Shear modulus, lattice parameter a and Debye temperature in crystals of space group F-43m that contain fluorine

The following table gives shear modulus, lattice parameter a and Debye temperature for 7 crystals of space group F-43m that contain fluorine. Each value is a calculated one. The method is PET-MAD-S 1.6, and the program is UPET.

```json
[
  {"crystal": "KAgSnF6", "shear modulus (GPa)": 9, "a (Å)": 8.7301, "elastic Debye temperature (K)": 200.69},
  {"crystal": "CsKPdF6", "shear modulus (GPa)": 6, "a (Å)": 8.6696, "elastic Debye temperature (K)": 153.75},
  {"crystal": "CsNaGeF6", "shear modulus (GPa)": 11, "a (Å)": 8.4814, "elastic Debye temperature (K)": 223.38},
  {"crystal": "TlAgGeF6", "shear modulus (GPa)": 10, "a (Å)": 8.4632, "elastic Debye temperature (K)": 181.66},
  {"crystal": "RbKAlAgF6", "shear modulus (GPa)": 19, "a (Å)": 8.4186, "elastic Debye temperature (K)": 292.14},
  {"crystal": "NaTlGeF6", "shear modulus (GPa)": 16, "a (Å)": 8.2690, "elastic Debye temperature (K)": 243.70},
  {"crystal": "KNaNiF6", "shear modulus (GPa)": 12, "a (Å)": 7.8246, "elastic Debye temperature (K)": 273.40}
]
```

Of all crystals here, KAgSnF6 has the largest lattice parameter a, with 8.7301 Å. At the other end is KNaNiF6, with 7.8246 Å. There is an inverse trend between the lattice parameter a and the shear modulus. Crystals with a larger lattice parameter a mostly show a lower shear modulus. RbKAlAgF6 and KNaNiF6 break the pattern. The lattice parameter a is 8.4186 Å for RbKAlAgF6 and 7.8246 Å for KNaNiF6. The shear modulus is 19 GPa for RbKAlAgF6 and 12 GPa for KNaNiF6, so that of RbKAlAgF6 is higher. Among these crystals, 3 contain sodium. Their mean lattice parameter a is 8.1917 Å. For the rest it is 8.5704 Å. Calculations of this kind cannot tell whether each crystal can be made. Some of them are known only on paper.